Listed below are the density of states near the Fermi level, change in volume per atom and distance to the site's neighbours of 9 point defects in crystals that contain germanium, as calculated with PBE in SIESTA.

```
crystal,crystal structure,defect,DOS within 0.4 eV of the Fermi level (states/eV per atom),change in volume (%),mean distance to neighbours (Å)
MgScGe2,Amm2,14.3% Na,0.46,1.6,3.00
BaHfGe2Cl,Cc,12.5% Sn,0.41,2.0,2.90
WGe,P2_13,25% P,0.60,-2.2,2.85
Pt2SiGe,Pm,12.5% Al,0.27,0.1,2.71
PtIrSiGe,Pm,12.5% Al,0.23,0.4,2.66
SiGe2Sn,Pm,16.7% As,0.19,1.3,2.60
Y2MgGe2,P4/mbm,12.5% Si,0.33,-0.5,2.50
BeGeAsP,R3m,25% S,0.14,-0.9,2.26
SnGeSiC,P3m1,25% N,0.16,1.0,1.85
```

Crystals with a higher density of states near the Fermi level tend to have a larger distance to the site's neighbours as well. One deviation is seen for Y2MgGe2 with 12.5% Si compared with PtIrSiGe with 12.5% Al: the density of states near the Fermi level is higher for Y2MgGe2 with 12.5% Si (0.33 states/eV per atom) than for PtIrSiGe with 12.5% Al (0.23 states/eV per atom), whereas the distance to the site's neighbours of Y2MgGe2 with 12.5% Si (2.50 Å) is smaller than that of PtIrSiGe with 12.5% Al (2.66 Å).